The table lists the outward shift of the neighbours, defect formation energy and maximum shift of a host atom of 7 point defects in crystals that contain titanium, calculated with PET-OMat-S in UPET.

```
crystal,crystal structure,defect,mean outward shift of neighbours (Å),defect formation energy (eV),max. shift of a host atom (Å)
Ti2AlCu,P4/mmm,"Ti-on-Cu antisite, cell of 32 atoms",0.03,0.84,0.04
Ti,fcc,"Ti vacancy, cell of 26 atoms",0.06,1.60,0.06
HfTiS4,–,"Hf-on-Ti antisite, sheet, cell of 36 atoms",0.08,-0.91,0.09
HfTiO4,C2/m,"Hf-on-Ti antisite, cell of 36 atoms",0.07,-1.42,0.10
HfTi3O8,P-4m2,"Hf-on-Ti antisite (site 1 of 2), cell of 48 atoms",0.08,-1.44,0.10
TiAl3,Cmmm,"Ti vacancy, cell of 35 atoms",-0.02,1.79,0.19
Ti2SiGe,P2/m,"Si-on-Ti antisite, +1.5% biaxial strain in the (001) plane, cell of 24 atoms",0.01,1.68,0.32
```

Averaged over the 3 crystals that contain hafnium, the outward shift of the neighbours is 0.08 Å, against 0.02 Å for the rest. A larger outward shift of the neighbours generally goes with a lower defect formation energy, although not in every case. The tendency does not hold for the Ti vacancy in Ti and the Ti-on-Cu antisite in Ti2AlCu. Although the Ti vacancy in Ti has a larger outward shift of the neighbours, 0.06 Å compared with 0.03 Å, its defect formation energy of 1.60 eV is higher than the 0.84 eV of the Ti-on-Cu antisite in Ti2AlCu. We consider neutral defects only. Their energies are computed for atoms exchanged with the pure elements.